**Notes on gap between filled and empty levels and maximum atomic spin moment of hydrogen interstitials**

This table holds the gap between filled and empty levels and maximum atomic spin moment of 14 hydrogen interstitials, calculated with HSE06 in VASP. The structures were relaxed beforehand with r2SCAN, not with the method used here.

| crystal | crystal structure | defect | gap between filled and empty levels (eV) | max. spin moment of an atom (μB) |
|---|---|---|---|---|
| AgCNO | R3m | H interstitial, cell of 33 atoms | 1.8 | 0.30 |
| NaHS | P2_1/m | H interstitial, cell of 37 atoms | 1.5 | 0.31 |
| MgO | rock salt | H interstitial, cell of 33 atoms | 2.8 | 0.31 |
| Ta2O5 | C2/c | H interstitial, cell of 29 atoms | 0.6 | 0.49 |
| Tl2HgSiTe4 | I-42m | H interstitial, cell of 33 atoms | 0.4 | 0.33 |
| CaI2 | Pnnm | H interstitial, cell of 25 atoms | 2.2 | 0.26 |
| NbFeO4 | P2/c | H interstitial, cell of 25 atoms | 0.9 | 4.24 |
| TaVO5 | Pnma | H interstitial, cell of 29 atoms | 3.2 | 0.38 |
| MgNiO3 | R-3 | H interstitial, cell of 41 atoms | 2.5 | 0.88 |
| AlAs | wurtzite | H interstitial, cell of 37 atoms | 0.1 | 0.07 |
| WO3 | ReO3 type | H interstitial, cell of 33 atoms | 1.1 | 0.39 |
| MgCdSe2 | P3m1 | H interstitial, cell of 37 atoms | 0.1 | 0.15 |
| HfTiO4 | Pc | H interstitial, cell of 25 atoms | 1.5 | 0.62 |
| Mn2O3 | Ia-3 | H interstitial, cell of 41 atoms | 0.0 | 3.88 |

The H interstitial in TaVO5 has the largest gap between filled and empty levels in the table, 3.2 eV, and the H interstitial in Mn2O3 has the smallest gap between filled and empty levels, 0.0 eV. There is no clear tendency linking gap between filled and empty levels and maximum atomic spin moment among these entries.